Here are the defect formation energy, outward shift of the neighbours, maximum gap near the Fermi level and maximum shift of a host atom for 11 point defects in crystals that contain lead. All values were calculated with PBE, using GPAW 26.7.0.

```
crystal	crystal structure	defect	defect formation energy (eV)	mean outward shift of neighbours (Å)	max. gap near the Fermi level (eV)	max. shift of a host atom (Å)
BaPbSeS	R3m	Pb vacancy, cell of 27 atoms	3.2	0.2	1.955	0.3
Ti2SnPb3O9	Pm	Pb vacancy (site 3 of 3), cell of 29 atoms	3.7	0.2	1.411	0.6
Mg2SnPb3S6	P3m1	Mg vacancy (site 1 of 2), cell of 35 atoms	2.7	0.2	0.494	0.4
Sn2Pb3SeS4	Cm	Pb vacancy (site 3 of 3), cell of 29 atoms	1.5	0.2	0.354	0.3
SnPbSeS	R3m	Se-on-Sn antisite, cell of 28 atoms	1.8	0.1	0.215	0.1
PbIF	–	I vacancy, sheet, cell of 23 atoms	2.6	0.0	2.322	0.2
CdPb2SeS2	P3m1	S vacancy (next to 3 Cd and 3 Pb), cell of 23 atoms	2.2	0.0	0.452	0.2
Pb2SeS	R-3m	S vacancy, cell of 27 atoms	2.0	0.0	0.398	0.0
CaPbB4C4	I422	Ca-on-Pb antisite, cell of 40 atoms	-3.7	-0.1	0.426	0.1
CdPbSeS	R3m	Se vacancy, cell of 27 atoms	1.9	-0.1	0.506	0.4
PbCO4	I4_1md	O vacancy (1-fold site), cell of 23 atoms	3.4	-0.6	1.161	0.7
```

The maximum shift of a host atom ranges from 0.0 Å for the S vacancy in Pb2SeS to 0.7 Å for the O vacancy in PbCO4. Crystals with a higher defect formation energy mostly have a larger maximum shift of a host atom as well. This does not hold for the I vacancy in PbIF and the Se vacancy in CdPbSeS. Although the I vacancy in PbIF has a higher defect formation energy, 2.6 eV against 1.9 eV, its maximum shift of a host atom of 0.2 Å is smaller than the 0.4 Å of the Se vacancy in CdPbSeS. For these energies, the defects are taken as neutral, and any atoms added or removed are exchanged with the pure elements.